This table covers 10 sheets that contain iron. The work function, maximum atomic spin moment and layer spacing shown for each were calculated with rev-vdW-DF2, with VASP as the code.

```
crystal,form,work function (eV),max. spin moment of an atom (μB),layer spacing (Å)
FeI2,2 layers,5.15,3.36,6.730
LiFeI4,2 layers,5.92,3.41,6.652
FeTe,2 layers,4.55,1.99,6.554
FeBr2,"parallel, Br over Fe",5.42,3.45,6.279
FeCoP2S6,2 layers,5.26,3.04,6.276
VFe2Se4,2 layers,4.96,2.33,6.253
FeNi2Br6,2 layers,5.52,3.49,6.149
VFeBr6,2 layers,6.01,3.56,6.001
FeCl2,2 layers,5.69,3.50,5.903
FeH2O2,5 layers,2.07,3.61,4.685
```

The maximum atomic spin moment and the layer spacing mostly move in opposite directions here. A crystal with a larger maximum atomic spin moment usually has a smaller layer spacing. The trend does not hold for LiFeI4 and VFe2Se4. The maximum atomic spin moment is 3.41 μB for LiFeI4 and 2.33 μB for VFe2Se4, while the layer spacing is 6.652 Å for LiFeI4, which is larger than the 6.253 Å of VFe2Se4. The layer spacing is largest for FeI2 (6.730 Å) and smallest for FeH2O2 (4.685 Å).